Indium-doped crystals: distance to the site's neighbours, change in volume per atom and substitution energy

Table below has 12 indium-doped crystals. Columns: distance to the site's neighbours, change in volume per atom and substitution energy. All values calculated with SevenNet-0 in SevenNet.

```
crystal    crystal structure                      defect  mean distance to neighbours (Å)  change in volume (%)  substitution energy (eV)
SrNb2PbO6             P4/mmm  In-doped, cell of 40 atoms                            2.997                −0.119                      −0.5
SrCdPI                  Pmm2  In-doped, cell of 32 atoms                            2.494                 0.198                       0.1
CdAl2O4               spinel  In-doped, cell of 28 atoms                            2.103                 0.131                       0.2
Ti2GaCuO6                 R3  In-doped, cell of 40 atoms                            2.171                 2.509                       0.5
Ni2Ge               P6_3/mmc  In-doped, cell of 36 atoms                            2.637                 1.517                       0.6
Ru4Si3Ge                  R3  In-doped, cell of 32 atoms                            2.841                 1.187                       0.9
AlCu                 WC type  In-doped, cell of 36 atoms                            2.876                 4.230                       1.0
ZnBe4Pd                F-43m  In-doped, cell of 24 atoms                            2.691                 3.332                       1.0
Al9Co7                 Pm-3m  In-doped, cell of 32 atoms                            2.775                 1.897                       1.5
CoSi                   P2_13  In-doped, cell of 32 atoms                            2.649                 3.093                       2.3
Si2GeN4                   Pm  In-doped, cell of 28 atoms                            2.060                 3.872                       3.0
GaAl3N4               Pmc2_1  In-doped, cell of 32 atoms                            2.111                 2.888                       3.7
```

Substitution energy runs from −0.5 eV for In-doped SrNb2PbO6 up to 3.7 eV for In-doped GaAl3N4. Sorting by substitution energy roughly sorts by change in volume per atom too. A higher substitution energy mostly goes with a larger change in volume per atom. In-doped GaAl3N4 is an exception with respect to In-doped AlCu. Its substitution energy is higher (3.7 eV against 1.0 eV), but its change in volume per atom is smaller (2.888 % against 4.230 %). A further exception is In-doped Ru4Si3Ge versus In-doped Ti2GaCuO6. In-doped Ru4Si3Ge has substitution energy 0.9 eV and change in volume per atom 1.187 %. In-doped Ti2GaCuO6 has substitution energy 0.5 eV and change in volume per atom 2.509 %. The higher substitution energy goes with the smaller change in volume per atom here too. The 3 crystals that contain oxygen average 0.1 eV in substitution energy. The others average 1.6 eV. The defect energies use the pure elements as the source and sink of atoms. All defects are neutral.